The table lists the density of states near the Fermi level and work function of 8 films with (100) faces, as calculated with PBEsol in GPAW. The geometries were taken from an earlier relaxation with LDA.

```
crystal	crystal structure	film	DOS within 0.2 eV of the Fermi level (states/eV per atom)	work function (eV)
Ti3Ir3S2O10(100)	–	10 Å, S at the surface	0.6	6.2
Si2GeC(100)	Pmn2_1	5.0 Å	0.4	4.8
TaW(100)	–	11 Å, Ta at the surface	1.1	4.1
TiIrO4(100)	–	10 Å, O at the surface	0.6	5.9
Sn(100)	I4_1/amd	17.3 Å	0.5	4.1
Nb2W3Mo2(100)	C2/m	9.9 Å	0.8	3.9
NiSi(100)	Pnma	10.1 Å	0.4	4.9
Al2GaAsN2(100)	I-4m2	10.1 Å	0.1	3.7
```

The density of states near the Fermi level ranges from 0.1 states/eV per atom for Al2GaAsN2(100) to 1.1 states/eV per atom for TaW(100). No consistent connection is found here between work function and density of states near the Fermi level.